Calculated band gap, lattice parameter a and formation energy of crystals of space group Pc

The following table gives calculated values for the band gap, lattice parameter a and formation energy of 7 crystals of space group Pc. The calculations were carried out in VASP 6.6.1 with rev-vdW-DF2.

| crystal | band gap (eV) | a (Å) | formation energy (eV/atom) |
|---|---|---|---|
| Pd2Se3S | 0.00 | 5.88 | -0.279 |
| As4SeS | 0.00 | 6.37 | 0.041 |
| As4SeO | 0.00 | 6.25 | -0.124 |
| SnPbCl2O2 | 2.25 | 6.35 | -1.339 |
| PdPtSe2S2 | 0.17 | 5.74 | -0.303 |
| PdPtTeSe3 | 0.00 | 7.49 | -0.228 |
| GeSnSeS | 0.84 | 7.89 | -0.420 |

Of the crystals in the table, As4SeS has the highest formation energy, 0.041 eV/atom, and SnPbCl2O2 has the lowest, -1.339 eV/atom. Broadly speaking, the band gap decreases as the formation energy increases in this set, so that a higher formation energy generally means a smaller band gap.